# Table of bulk modulus and density for crystals of space group R3m

Calculated values of the bulk modulus and density follow for 13 crystals of space group R3m. The method is PET-OMAD-S, and the program is UPET 0.3.1.

| crystal | bulk modulus (GPa) | density (g/cm³) |
|---|---|---|
| MgSnSeS | 61 | 4.8 |
| BaTiO3 | 114 | 6.1 |
| LiGaSe2 | 36 | 4.3 |
| Li3NbTe3S | 9 | 3.5 |
| Zr2Hf2Ti3N7 | 249 | 8.7 |
| HfSi4GeN8 | 256 | 6.0 |
| AlIn4Sb3As2 | 46 | 5.4 |
| AlGa3InN5 | 169 | 5.8 |
| InBSbAs | 67 | 5.9 |
| Mg3Cd2Se2S3 | 53 | 3.7 |
| Ga2In2AsN3 | 112 | 6.3 |
| Al5As2P3 | 77 | 2.9 |
| GaInAs2 | 57 | 5.4 |

The highest density belongs to Zr2Hf2Ti3N7 (8.7 g/cm³), the lowest density to Al5As2P3 (2.9 g/cm³). The density and the bulk modulus tend to rise together. Compare AlIn4Sb3As2 with Al5As2P3: the density is 5.4 g/cm³ and 2.9 g/cm³, so AlIn4Sb3As2 has the higher density. The bulk modulus of AlIn4Sb3As2 (46 GPa) is nevertheless lower than that of Al5As2P3 (77 GPa). The 4 crystals that contain nitrogen have a mean density of 6.7 g/cm³. The others have a mean of 4.7 g/cm³.